GPAW calculations with PBEsol supplied the formation energy and density of states near the Fermi level of the 17 crystals that contain nitrogen tabulated below. Only the formula is needed for the mean atomic mass, which is therefore not a result of the calculations.

```
crystal	structure	mean atomic mass (u)	formation energy (eV/atom)	DOS within 0.2 eV of the Fermi level (states/eV per atom)
Ti2TaN3	Immm	53	-1.6588	0.41
ZrHf3CN	Amm2	109	-1.0201	0.51
Fe2NClF2	Pmmm	33	-0.8813	0.83
Al4As3N	Pmm2	43	-0.4907	0.04
AlBAsN	Cm	32	-0.3413	0.21
Zr2MoN3	P-3m1	53	-1.3973	0.50
Ru2WN3	P-6m2	71	0.2462	0.72
TiNb3N4	Pmm2	48	-1.4702	0.37
TiPtN2	R-3m	68	-0.1723	0.65
Zr2TiNbN4	Cmmm	47	-1.7231	0.41
ZrHfTiN3	Imm2	60	-1.8868	0.38
VMoN2	R-3m	44	-0.6885	0.80
CdGeN2	R3m	53	0.2274	0.12
TiMoN2	Pmm2	43	-1.2563	0.08
Zr2NbRuN4	Cmmm	54	-1.0792	0.72
In4Sb3N	P-4m2	105	0.1526	0.22
TaNb4N5	I4/m	62	-1.2014	0.38
```

In this set the density of states near the Fermi level is highest for Fe2NClF2 (0.83 states/eV per atom) and lowest for Al4As3N (0.04 states/eV per atom). The density of states near the Fermi level gives little guide to the mean atomic mass here.